Each row is one of 10 crystals that contain aluminium. The formation energy, maximum zone-centre phonon frequency without LO shift and Young's modulus come from calculations with SevenNet-0. The program was SevenNet.

| crystal | structure | formation energy (eV/atom) | max. phonon at Γ, no LO shift (cm⁻¹) | Young's modulus (GPa) |
|---|---|---|---|---|
| ScAlSi2O7 | C2 | -3.0336 | 1066.41 | 195 |
| AlB4Sb4N | R3m | 0.1518 | 953.14 | 86 |
| HfAlC2 | R-3m | -0.2587 | 802.39 | 283 |
| Sc3Al2InN6 | P3m1 | -1.2406 | 726.36 | 144 |
| AlMoB3 | Cm | -0.2744 | 685.38 | 201 |
| Zn2Al2CdO6 | R3m | -1.9872 | 664.15 | 106 |
| Al2TeS2 | I4_1md | -0.9221 | 429.78 | 36 |
| CsLaAl2Ge2 | Pmm2 | -0.2787 | 316.36 | 36 |
| AlIn2SbAs2 | P3m1 | -0.2411 | 305.65 | 43 |
| Al4CuRu | P4/mmm | -0.3434 | 279.48 | 59 |

Of all the crystals here, ScAlSi2O7 has the highest maximum zone-centre phonon frequency without LO shift: 1066.41 cm⁻¹. At the other end sits Al4CuRu, with 279.48 cm⁻¹. Crystals with a higher maximum zone-centre phonon frequency without LO shift tend to have a higher Young's modulus as well. The rule is not strict. AlB4Sb4N is an exception. Its maximum zone-centre phonon frequency without LO shift is higher than that of AlMoB3 (953.14 cm⁻¹ against 685.38 cm⁻¹). Yet its Young's modulus is lower: 86 GPa against 201 GPa. The same happens with Al2TeS2 and Al4CuRu. Of the two, Al2TeS2 has the higher maximum zone-centre phonon frequency without LO shift: 429.78 cm⁻¹ as against 279.48 cm⁻¹. But the Young's modulus of Al2TeS2 is lower than that of Al4CuRu, at 36 GPa as against 59 GPa.